Mean nearest-neighbour distance and surface energy of films with (100) faces

Below you will find 12 films with (100) faces with their mean nearest-neighbour distance and surface energy, all of them computed with SevenNet-l3i5 in SevenNet.

| crystal | crystal structure | film | mean nearest-neighbour distance (Å) | surface energy (J/m²) |
|---|---|---|---|---|
| ZrHfO4(100) | P2_1 | 5.1 Å | 2.0112 | 1.4 |
| ZrO2(100) | Pca2_1 | 10.6 Å | 2.0395 | 1.1 |
| Co2NiSi6(100) | I4/mmm | 5.6 Å | 2.3052 | 1.6 |
| CoNiPt(100) | Imm2 | 4.0 Å | 2.3337 | 2.3 |
| NiGe(100) | Pnma | 8.1 Å | 2.3723 | 1.3 |
| YRu2Si2(100) | I4/mmm | 4.1 Å | 2.4539 | 2.2 |
| ThOsSi3(100) | I4mm | 8.4 Å | 2.5263 | 1.2 |
| LaCu2Ge2(100) | I4/mmm | 4.2 Å | 2.5746 | 1.1 |
| NaFe2Sb2(100) | I4/mmm | 5.2 Å | 2.6486 | 0.7 |
| Al4GaSb5(100) | Imm2 | 6.5 Å | 2.6585 | 0.4 |
| ThGe2(100) | Cmmm | 4.0 Å | 2.7793 | 0.9 |
| AlSb(100) | I-4m2 | 5.5 Å | 2.8183 | 0.2 |

Of all the crystals here, CoNiPt(100) has the highest surface energy (2.3 J/m²), while AlSb(100) has the lowest (0.2 J/m²). There is a general tendency for the surface energy to fall as the mean nearest-neighbour distance rises, though not in every case. This does not hold for YRu2Si2(100) and ZrO2(100). Although YRu2Si2(100) has a larger mean nearest-neighbour distance, 2.4539 Å against 2.0395 Å, its surface energy of 2.2 J/m² is higher than the 1.1 J/m² of ZrO2(100). On average, the surface energy is 0.4 J/m² for the 3 crystals that contain antimony and 1.5 J/m² for the remaining ones.